Computed volume per atom and minimum direct gap for a set of crystals of space group Pmmn

Using SIESTA at the PBE level, we calculated the volume per atom and minimum direct gap of 11 crystals of space group Pmmn. The results are tabulated below. The calculations do not produce the mean atomic mass, which is determined by the formula of each crystal. The densities here are likely to be slightly too low, since PBE usually gives volumes a little larger than measured.

```
crystal   volume per atom (Å³)  mean atomic mass (u)  minimum direct gap (eV)
ZrHfSe4                 24.376                 97.60                      0.3
Ag2BrF                  20.368                 78.66                      0.4
Pb2SeS                  29.115                131.36                      0.6
ZrHfS4                  20.717                 66.33                      0.8
ScAlN2                  10.101                 24.99                      0.9
ScInN2                  12.428                 46.95                      1.7
V2O5                    13.308                 25.98                      2.1
Na2BrF                  20.453                 36.22                      3.3
CsNa2BO3                14.894                 33.96                      3.3
Li2BrF                  15.156                 28.20                      3.7
ZrHfO4                  11.489                 55.62                      4.1
```

Sorting the table by mean atomic mass shows the volume per atom generally increasing as well, with some exceptions. The tendency does not hold for ZrHfO4 and Li2BrF. The mean atomic mass is 55.62 u for ZrHfO4 and 28.20 u for Li2BrF, while the volume per atom is 11.489 Å³ and 15.156 Å³ respectively, so the volume per atom of ZrHfO4 is smaller. ScInN2 and CsNa2BO3 provide a further counter-example. The mean atomic mass is higher for ScInN2 than for CsNa2BO3, at 46.95 u and 33.96 u respectively, whereas the volume per atom of ScInN2 (12.428 Å³) is smaller than that of CsNa2BO3 (14.894 Å³).